Listed here are 12 films that contain nitrogen together with their surface energy and ionisation energy. All values were obtained from PBEsol calculations carried out in VASP.

| crystal | crystal structure | film | surface energy (J/m²) | ionisation energy (eV) |
|---|---|---|---|---|
| GaInSbN(11-20) | R3m | 7.7 Å | 0.347 | 4.48 |
| MgGeN2(11-20) | P3m1 | 9.6 Å | 1.156 | 4.84 |
| ScAlN2(010) | Pmmn | 10.9 Å | 1.170 | 4.04 |
| NaSi2N3(110) | Cmc2_1 | 4.8 Å | 1.419 | 4.25 |
| SiGeN2O(100) | P2_1 | 19.2 Å | 1.765 | 6.83 |
| Sc4AlN5(100) | I4/m | 13.9 Å | 1.807 | 3.69 |
| AlGa2N3(010) | Imm2 | 9.5 Å | 1.951 | 5.94 |
| Al3Ga2InN6(010) | Cm | 9.6 Å | 2.065 | 6.08 |
| AlGaInN3(100) | C2/m | 7.5 Å | 2.134 | 6.32 |
| Ge3N4(0001) | P6_3/m | 7.7 Å | 2.160 | 6.01 |
| ScGaN2(11-20) | R-3m | 4.7 Å | 2.540 | 3.87 |
| Sc3AlN4(010) | P2_1/m | 6.2 Å | 2.625 | 3.68 |

No clear relation between the ionisation energy and the surface energy is apparent in this table. The highest surface energy belongs to Sc3AlN4(010) (2.625 J/m²), the lowest to GaInSbN(11-20) (0.347 J/m²).